Using VASP 6.6.1 with PBEsol, formation energy, volume per atom, minimum direct gap and density were calculated for 17 crystals that contain aluminium. The table gives the results.

```
crystal,structure,formation energy (eV/atom),volume per atom (Å³),minimum direct gap (eV),density (g/cm³)
Cs2AlInH6,Fm-3m,-0.135,16.151,1.124,4.25
AlB2AsP2,I-4m2,-0.169,14.984,0.554,3.43
Zn2AlAuTe4,I-42m,-0.317,28.707,0.736,6.26
AlGa3As3P,Amm2,-0.355,22.076,0.868,4.62
YAl2Ga2InP6,Cm,-0.452,22.599,1.213,3.57
Al2AsP,Pmc2_1,-0.497,21.645,1.668,3.07
Al2GaP3,Cc,-0.515,20.352,1.806,2.95
Sc2Al2GaP5,Imm2,-0.636,22.169,1.063,2.76
YAlInN3,P2_1,-1.040,14.121,2.179,5.34
Sc4AlIn3N8,Pm,-1.093,11.376,1.242,6.05
ScAl2GaN4,P4mm,-1.189,9.417,0.648,4.95
Al4GaN5,Imm2,-1.322,10.655,3.087,3.86
ScAl3B2N6,P1,-1.328,9.162,2.573,3.50
Sc5Al3N8,C2/m,-1.738,10.155,0.416,4.27
Li3AlGa2O6,P-31m,-2.251,8.803,4.705,4.45
YTaNbAlO8,P2,-3.088,11.400,3.565,6.28
LaAlO3,I4/mcm,-3.454,10.783,3.560,6.59
```

In general, volume per atom and formation energy go up together here, with a few departures. Compare Sc2Al2GaP5 with AlB2AsP2. The volume per atom of Sc2Al2GaP5 is 22.169 Å³, that of AlB2AsP2 14.984 Å³, and yet the formation energy of Sc2Al2GaP5 (-0.636 eV/atom) is lower than that of AlB2AsP2 (-0.169 eV/atom).

Here too the tendency breaks down. With 11.400 Å³, YTaNbAlO8 has a larger volume per atom than ScAl2GaN4 (9.417 Å³). Its formation energy of -3.088 eV/atom is nonetheless lower than the -1.189 eV/atom found for ScAl2GaN4. Averaged over the 6 crystals that contain phosphorus, the volume per atom is 20.637 Å³, against 12.794 Å³ for the rest. These calculations say nothing about whether every crystal here can be made. Several may exist only on paper.